The table below lists the calculated density of states near the Fermi level and maximum atomic spin moment of 7 point defects in crystals that contain platinum, obtained with AM05 in VASP 6.6.1. The crystal structures had been relaxed beforehand with PBEsol.

\begin{tabular}{lrrrr}
\hline
crystal & crystal structure & defect & DOS within 0.4 eV of the Fermi level (states/eV per atom) & max. spin moment of an atom (μB) \\
\hline
Ni3Pt & Cmmm & 16.7\% Cu & 1.4 & 0.7 \\
Ni7Pt & C2/m & 14.3\% Pd & 1.5 & 0.7 \\
VPt3 & Cu3Au type & 25\% Ti & 1.0 & 1.3 \\
CuPt7 & Fm-3m & Co-doped, cell of 32 atoms & 1.2 & 2.2 \\
Cu3Pt & Cu3Au type & 25\% Fe & 0.5 & 2.8 \\
Fe4Ni7Pt5 & Cmm2 & 20\% Ir & 1.0 & 3.0 \\
AlPt & P2\_13 & 3.12\% Mn & 0.2 & 3.2 \\
\hline
\end{tabular}

Among these crystals, Ni7Pt with 14.3% Pd has the highest density of states near the Fermi level at 1.5 states/eV per atom, while AlPt with 3.12% Mn has the lowest at 0.2 states/eV per atom. Looking down the table, the crystals with a larger maximum atomic spin moment mostly show a lower density of states near the Fermi level. Still, there are departures from the trend, such as Co-doped CuPt7 and VPt3 with 25% Ti. Here Co-doped CuPt7 has the larger maximum atomic spin moment, at 2.2 μB against 1.3 μB, while its density of states near the Fermi level is higher, at 1.2 states/eV per atom against 1.0 states/eV per atom. Taken as a group, the 3 crystals that contain nickel show a mean density of states near the Fermi level of 1.3 states/eV per atom. For the remaining crystals the mean is 0.7 states/eV per atom.